Calculated density and Fermi velocity of crystals of space group P4/mmm that contain palladium

The table below lists the density and Fermi velocity of 14 crystals of space group P4/mmm that contain palladium, all of which were calculated with r2SCAN in the unnamed plane-wave code.

| crystal | density (g/cm³) | mean Fermi velocity (×10⁵ m/s) |
|---|---|---|
| Mg2AgPd | 6.465 | 10.05 |
| Ti2ZnPd | 7.198 | 2.87 |
| La2CuPd | 7.596 | 4.40 |
| Pd2SiGe | 8.566 | 7.30 |
| In2Pd | 8.740 | 10.32 |
| AlCuPd2 | 9.273 | 7.24 |
| FePd | 9.835 | 5.12 |
| ZnPd | 10.244 | 11.18 |
| CuPd2Sn | 10.644 | 6.99 |
| InCuPd2 | 10.653 | 6.70 |
| AgPd | 11.120 | 7.95 |
| InAuPd2 | 13.102 | 6.42 |
| InAu2Pd | 14.632 | 7.50 |
| FePdPt2 | 15.720 | 4.24 |

The density ranges from 6.465 g/cm³ for Mg2AgPd, which has the lowest density, up to 15.720 g/cm³ for FePdPt2, which has the highest density. Comparing the Fermi velocity with the density, no clear relation between the two can be seen for these crystals.